Using the unnamed code with r2SCAN, we computed the maximum atomic spin moment, work function and density of states near the Fermi level of 17 films with (100) faces, and the table reports the results. Prior to these calculations, the structures were relaxed with PBEsol.

| crystal | crystal structure | film | max. spin moment of an atom (μB) | work function (eV) | DOS within 0.2 eV of the Fermi level (states/eV per atom) |
|---|---|---|---|---|---|
| Ni5Pd(100) | – | 8 Å, Ni at the surface | 0.974 | 4.250 | 1.023 |
| CoNiCu(100) | I4mm | 3.7 Å | 2.035 | 4.274 | 0.993 |
| Co3B(100) | Pnma | 7.6 Å | 1.819 | 4.505 | 0.767 |
| FeCoNi(100) | I4mm | 6.1 Å | 3.073 | 4.271 | 0.756 |
| YMnAl(100) | P4/nmm | 6.3 Å | 3.044 | 3.495 | 0.746 |
| MnFe2Co3Ni(100) | – | 10 Å, Mn at the surface | 3.768 | 4.192 | 0.740 |
| Mn2Fe3Co4Ni6(100) | – | 11 Å, Mn at the surface | 3.816 | 4.210 | 0.723 |
| ScVSn2(100) | Pmn2_1 | 4.2 Å | 2.565 | 4.371 | 0.714 |
| Mn2Ni3Pd(100) | – | 8 Å, Mn at the surface | 3.908 | 3.620 | 0.688 |
| Fe2Ni(100) | C2/m | 12.3 Å | 3.048 | 4.929 | 0.685 |
| FeNi(100) | C2 | 6.0 Å | 3.097 | 5.017 | 0.672 |
| CoCu2(100) | C2/m | 12.2 Å | 1.940 | 4.887 | 0.612 |
| Mn2PtRuP2(100) | Pmn2_1 | 5.4 Å | 3.699 | 4.619 | 0.562 |
| NaMnP(100) | P4/nmm | 5.6 Å | 2.985 | 2.860 | 0.434 |
| VO2(100) | rutile | 4.5 Å | 0.820 | 5.676 | 0.334 |
| VWO4(100) | Cmmm | 13.2 Å | 1.369 | 4.716 | 0.303 |
| Mn3Co3Br2F10(100) | – | 10 Å, Br at the surface | 4.232 | 5.349 | 0.187 |

No systematic connection between the work function and the maximum atomic spin moment is apparent in these results.